### Mean nearest-neighbour distance and surface energy computed for films with (110) faces that contain palladium

Listed below are the mean nearest-neighbour distance and surface energy of 6 films with (110) faces that contain palladium, as calculated using LDA and the SIESTA code.

| crystal | crystal structure | film | mean nearest-neighbour distance (Å) | surface energy (J/m²) |
|---|---|---|---|---|
| PdSi(110) | P4/nmm | 9.6 Å | 2.42 | 1.2 |
| Li2InPd(110) | F-43m | 6.7 Å | 2.62 | 1.2 |
| AuPd(110) | P4/mmm | 6.0 Å | 2.76 | 2.0 |
| CoNiPd2(110) | Pmmm | 4.3 Å | 2.43 | 2.2 |
| Pd(110) | fcc | 5.5 Å | 2.65 | 2.4 |
| Fe2PdPt(110) | Pmmm | 6.5 Å | 2.57 | 2.4 |

Among the crystals considered, AuPd(110) has the largest mean nearest-neighbour distance (2.76 Å) and PdSi(110) the smallest (2.42 Å). A comparison of the surface energy with the mean nearest-neighbour distance reveals no clear trend for the crystals listed.